# Values of minimum direct gap and ionisation energy in films that contain silicon

We computed the minimum direct gap and ionisation energy of 8 films that contain silicon at the r2SCAN level in VASP, and the table gathers the values. All structures were taken from an earlier relaxation with LDA.

```
crystal           crystal structure                    film  minimum direct gap (eV)  ionisation energy (eV)
NaAlSi(100)                  P4/nmm                   8.1 Å                     0.37                    3.42
SiSn(100)                      Pmma        16.6 Å, H-capped                     1.01                    4.51
Si15Sb2N18(0001)                  –  7 Å, Sb at the surface                     1.81                    5.43
LiSi2N3(110)                 Cmc2_1                  13.7 Å                     4.38                    5.77
Si3N4(0001)                  P6_3/m                   4.3 Å                     1.75                    5.96
HfSiO4(010)                    Cmmm                  12.9 Å                     2.18                    7.54
SiO2(001)                  P4_32_12                  15.5 Å                     4.52                    8.21
SiGeO4(100)                 P-42_1m                   8.5 Å                     3.83                    8.87
```

At the top end of the minimum direct gap values sits SiO2(001) with 4.52 eV. At the bottom end is NaAlSi(100) with 0.37 eV. On the whole, the ionisation energy rises with the minimum direct gap. The trend does not hold for LiSi2N3(110) and HfSiO4(010). Although the minimum direct gap of LiSi2N3(110) is larger (4.38 eV versus 2.18 eV), its ionisation energy (5.77 eV) is lower than that of HfSiO4(010) (7.54 eV).